**A comparison of shear modulus, elastic constant C11 and elastic constant C44 across crystals that contain silicon**

This table summarizes calculated values of shear modulus, elastic constant C11 and elastic constant C44 for 12 crystals that contain silicon. Each value comes from PET-OMAD-S, as implemented in UPET 0.3.1.

```
crystal       structure  shear modulus (GPa)  C11 (GPa)  C44 (GPa)
Na2Zn2SiSe         P4mm                11.74         83       5.62
La6MgSi          P4/mmm                13.42         53      15.60
Si2Sn3Pb3          P3m1                15.44         61      12.78
Si3Sn               R3m                34.45        120      30.28
Si7GeSn2            R3m                35.15        123      29.61
Si2Ge             P-3m1                47.03        151      41.68
NbSi3C4            P3m1                64.24        383      15.89
CaMgSi2O6           R-3                88.41        361      48.87
CoSi              P2_13               119.99        380     122.90
VSi5C6            P-4m2               121.33        427     127.72
TaBeSi         P6_3/mmc               122.47        349     137.75
SiC         zinc blende               172.21        368     223.51
```

In most cases, a crystal with a higher elastic constant C44 than another also has a higher shear modulus. Not every pair follows this pattern. Although Si3Sn has a higher elastic constant C44 than NbSi3C4, 30.28 GPa versus 15.89 GPa, its shear modulus of 34.45 GPa is lower than that of NbSi3C4, which is 64.24 GPa. For the 3 entries that contain carbon, the mean shear modulus comes to 119.26 GPa. The other entries average 54.23 GPa.